The table below lists the elastic constant C11 and elastic constant C44 of 17 crystals that contain niobium, calculated with PBE in CP2K.

```
crystal            structure  C11 (GPa)  C44 (GPa)
CaNbO3      cubic perovskite      359.8         41
Sr2NbSbO6             P4/mmm      244.8         20
NbAl                  P4/mmm      301.9        101
NaLiTaNbO6                R3      183.4         37
Ba2HfNbO6             P4/mmm      310.8         87
Ta2NbN3                  P-6      510.4        180
NbTe4                 P4/mcc       65.4         13
TaNbN2                 P-6m2      610.5        227
KNbS3                    R3m       77.6          1
HfNbCN                P4/mmm      543.7        144
NbN                  WC type      559.2        207
NbAg3S4                P-43m       50.1          8
BaNbO3      cubic perovskite      310.6         82
NbSeF2                P4/mmm      218.9         25
Nb3V3As2                 R32      292.4         99
Mg7Nb                  Fm-3m       66.4         45
Nb3W                  P4/mmm      251.1         26
```

On the whole, elastic constant C11 increases along with elastic constant C44: where the elastic constant C44 is higher, the elastic constant C11 is usually higher too. An exception is found for Nb3V3As2 and CaNbO3: Nb3V3As2 has the higher elastic constant C44 of the two (99 GPa against 41 GPa), yet its elastic constant C11 is lower (292.4 GPa against 359.8 GPa). This is also observed for Mg7Nb and Sr2NbSbO6. Here, Mg7Nb is found to have the higher elastic constant C44 of the two (45 GPa, against 20 GPa for Sr2NbSbO6), but an elastic constant C11 of 66.4 GPa, which is lower than the 244.8 GPa of Sr2NbSbO6. When only the 4 crystals that contain nitrogen are considered, the mean elastic constant C44 is 190 GPa. The rest average 45 GPa. Of all entries, TaNbN2 has the highest elastic constant C44, at 227 GPa, while KNbS3 has the lowest elastic constant C44, at 1 GPa.